# Calculated density, volume per atom and band gap of crystals that contain oxygen

For 8 crystals that contain oxygen, density, volume per atom and band gap were calculated with PBE+D4+U using VASP. The results are given below. Some of these crystals exist only on paper, and calculations of this kind cannot show whether all of them can be made.

```
crystal     structure  density (g/cm³)  volume per atom (Å³)  band gap (eV)
AuBiO2           P4mm            11.81                  15.4            0.0
HgBiO2           P4mm            10.26                  17.9            0.0
CuBiO2           P4mm             9.04                  14.0            0.0
InBiO2           P4mm             8.19                  18.0            0.0
AlInCdO4          R3m             6.08                  12.4            1.0
ZnO       zinc blende             5.92                  11.4            1.4
ZnAlInO4          R3m             5.75                  11.2            2.2
MgAlInO4          R3m             4.84                  11.3            2.6
```

Crystals with a larger volume per atom tend to have a smaller band gap. Compared with ZnAlInO4, MgAlInO4 has a larger volume per atom (11.3 Å³ against 11.2 Å³) but a larger band gap (2.6 eV against 2.2 eV), contrary to the tendency. The volume per atom ranges from 11.2 Å³ for ZnAlInO4 to 18.0 Å³ for InBiO2.